For 15 films with (010) faces, we calculated the band gap, ionisation energy and electron affinity with PBE, using GPAW, and collect the results here.

```
crystal           crystal structure    film  band gap (eV)  ionisation energy (eV)  electron affinity (eV)
SnPb2S3(010)                 P2_1/m   6.3 Å           0.58                    4.40                   3.820
Ge2SnTe2Se(010)                  Cm   4.2 Å           0.73                    4.65                   3.917
Si3Ge3Sn2C2(010)                 Cm   3.8 Å           0.80                    4.76                   3.964
MgTiCu2O4(010)                 C2/m   6.1 Å           1.56                    4.80                   3.249
In4SbAsP2(010)                   Cm   8.7 Å           0.94                    4.96                   4.017
AlGaInAs3(010)                 Imm2   8.3 Å           1.08                    5.01                   3.935
MgMnS2(010)                      Cm   7.3 Å           0.59                    5.05                   4.462
Al2GaAs3(010)                  Imm2  18.3 Å           0.99                    5.15                   4.157
Zn2CdSe2S(010)                   Cm   6.1 Å           1.82                    5.76                   3.937
Zn4SeS3(010)                     Cm   7.8 Å           2.26                    6.00                   3.737
LiInSe2(010)                 Pna2_1   4.3 Å           2.20                    6.15                   3.949
TaVO5(010)                   P2_1/m   7.5 Å           1.66                    6.66                   5.000
SnO2(010)                      Pbcn   8.7 Å           1.00                    7.26                   6.264
TiSiO4(010)                    Cmmm  15.9 Å           0.82                    7.49                   6.673
HfSnO4(010)                    Cmmm   6.9 Å           2.60                    7.52                   4.921
```

On the whole, entries whose electron affinity is larger also show a higher ionisation energy. Despite an electron affinity of 3.964 eV, larger than the 3.737 eV of Zn4SeS3(010), Si3Ge3Sn2C2(010) has an ionisation energy of 4.76 eV, which is lower than the 6.00 eV of Zn4SeS3(010).